## Crystals that contain arsenic and their calculated band gaps

The table below lists the band gaps of 8 crystals that contain arsenic, calculated with PW91 in VASP. The crystal structures used in these calculations had previously been relaxed with PBE. It should be kept in mind that the mean atomic mass follows from the formula and is therefore not an outcome of the calculations.

| crystal | structure | mean atomic mass (u) | band gap (eV) |
|---|---|---|---|
| Ga3AlAs4 | Cm | 67 | 0.42 |
| Ca3TiAs2C | P-6m2 | 47 | 0.00 |
| Al2Ga2Sb3As | Cm | 79 | 0.25 |
| CoNiAs2 | P-3m1 | 67 | 0.00 |
| Ga2InAs3 | Imm2 | 80 | 0.00 |
| Ca3HfAs2C | P-6m2 | 66 | 0.00 |
| ZnAs | Pbca | 70 | 0.34 |
| GaAlAs2 | Pmn2_1 | 62 | 0.86 |

Among the 3 crystals that contain aluminium, the band gap averages 0.51 eV, whereas the remaining crystals average 0.07 eV. For the crystals considered here, the band gap and the mean atomic mass vary largely independently of each other.